## Crystals of space group P3m1 that contain nitrogen: Debye temperature and longitudinal speed of sound

Calculated Debye temperature and longitudinal speed of sound for 8 crystals of space group P3m1 that contain nitrogen follow. Method: PET-OMat-S, program: UPET 0.3.1. Mean atomic mass follows directly from composition and needs no calculation.

| crystal | mean atomic mass (u) | elastic Debye temperature (K) | longitudinal speed of sound (km/s) |
|---|---|---|---|
| ScAlGaN3 | 30.6 | 758.45 | 8.603 |
| ScAl2GaN4 | 28.1 | 677.89 | 8.463 |
| NbW2CN2 | 83.4 | 585.42 | 6.831 |
| HfTiCN | 63.1 | 547.91 | 6.596 |
| InAlN2 | 42.5 | 521.39 | 6.797 |
| TiCoN2 | 33.7 | 508.70 | 7.299 |
| EuSnN2 | 74.7 | 212.88 | 4.013 |
| TaWN | 126.3 | 206.84 | 4.384 |

The highest Debye temperature in the table belongs to ScAlGaN3 (758.45 K), the lowest to TaWN (206.84 K). In most pairs of crystals, the one with the higher Debye temperature also has the higher longitudinal speed of sound. Compare HfTiCN and TiCoN2: Debye temperature is 547.91 K and 508.70 K, longitudinal speed of sound is 6.596 km/s and 7.299 km/s. So HfTiCN has the higher Debye temperature but the lower longitudinal speed of sound. Averaged over the 3 crystals that contain aluminium, Debye temperature is 652.58 K. Over the remaining crystals it is 412.35 K.